### Density of states near the Fermi level and formation energy for a set of crystals that contain oxygen

The values of density of states near the Fermi level and formation energy in this table are calculated, not measured. They come from r2SCAN runs in GPAW for 14 crystals that contain oxygen. The column of mean atomic mass comes from the formula, not from the calculations.

```
crystal             DOS within 0.2 eV of the Fermi level (states/eV per atom)  mean atomic mass (u)  formation energy (eV/atom)
AgNO3 (R-3c)                                                             1.04                    34                      1.4311
NaCuO2 (P4/mmm)                                                          0.66                    30                     -0.8570
InCdCuO3 (P3m1)                                                          0.37                    56                     -1.0774
NbPb2BiO6 (P4/mmm)                                                       0.19                    81                     -1.5718
Al2TeO2 (I4/mmm)                                                         0.25                    43                     -1.7916
Sr2CuO4 (I4/mmm)                                                         0.35                    43                     -1.9867
HfIn2CdO6 (P-6m2)                                                        0.10                    62                     -1.9916
SrRuO3 (I4/mcm)                                                          0.25                    47                     -2.0409
CaMnO2 (P4/mmm)                                                          0.19                    32                     -2.4722
V2O3 (R-3c)                                                              0.50                    30                     -2.6003
Sr2TaRuO6 (P4/mmm)                                                       0.19                    55                     -2.7063
Sr2ZrRuO6 (P4/mmm)                                                       0.20                    46                     -2.7783
KSrTaNbO6 (F-43m)                                                        0.17                    50                     -3.0324
Y3TiO6 (P-62m)                                                           0.41                    41                     -3.4354
```

- AgNO3 has the highest density of states near the Fermi level in the table, at 1.04 states/eV per atom. HfIn2CdO6 has the lowest, at 0.10 states/eV per atom.
- In this table, the density of states near the Fermi level tends to be lower where the mean atomic mass is higher.
- InCdCuO3 has a higher mean atomic mass than CaMnO2, at 56 u against 32 u. Yet its density of states near the Fermi level is higher, at 0.37 states/eV per atom against 0.19 states/eV per atom.